Films that contain tellurium: minimum direct gap and electron affinity

The minimum direct gap and electron affinity in the following table were computed in GPAW with WC, for 7 films that contain tellurium. Before these calculations, the structures had been relaxed with PBE.

<table>
<tr><th>crystal</th><th>crystal structure</th><th>film</th><th>minimum direct gap (eV)</th><th>electron affinity (eV)</th></tr>
<tr><td>Tl6TeO6(0001)</td><td>R-3</td><td>11.2 Å</td><td>1.743</td><td>2.588</td></tr>
<tr><td>MgZn2CdTe4(010)</td><td>Cm</td><td>9.0 Å</td><td>1.766</td><td>3.670</td></tr>
<tr><td>ZnTe(110)</td><td>zinc blende</td><td>6.6 Å</td><td>1.817</td><td>3.546</td></tr>
<tr><td>CdTe(10-10)</td><td>wurtzite</td><td>4.0 Å</td><td>1.688</td><td>3.749</td></tr>
<tr><td>InTe(100)</td><td>I4/mcm</td><td>12.9 Å</td><td>0.337</td><td>4.653</td></tr>
<tr><td>GeSn2Te2Se(11-20)</td><td>P3m1</td><td>4.3 Å</td><td>1.090</td><td>3.748</td></tr>
<tr><td>Ge2Sb2Te5(010)</td><td>Cm</td><td>6.1 Å</td><td>0.765</td><td>3.769</td></tr>
</table>

Looking down the columns, the crystals with the larger electron affinity usually have the smaller minimum direct gap. This does not hold for MgZn2CdTe4(010) and Tl6TeO6(0001). Although MgZn2CdTe4(010) has a larger electron affinity, 3.670 eV against 2.588 eV, its minimum direct gap of 1.766 eV is larger than the 1.743 eV of Tl6TeO6(0001). CdTe(10-10) and Ge2Sb2Te5(010) have nearly the same electron affinity (3.749 eV and 3.769 eV), but clearly different minimum direct gaps: 1.688 eV against 0.765 eV.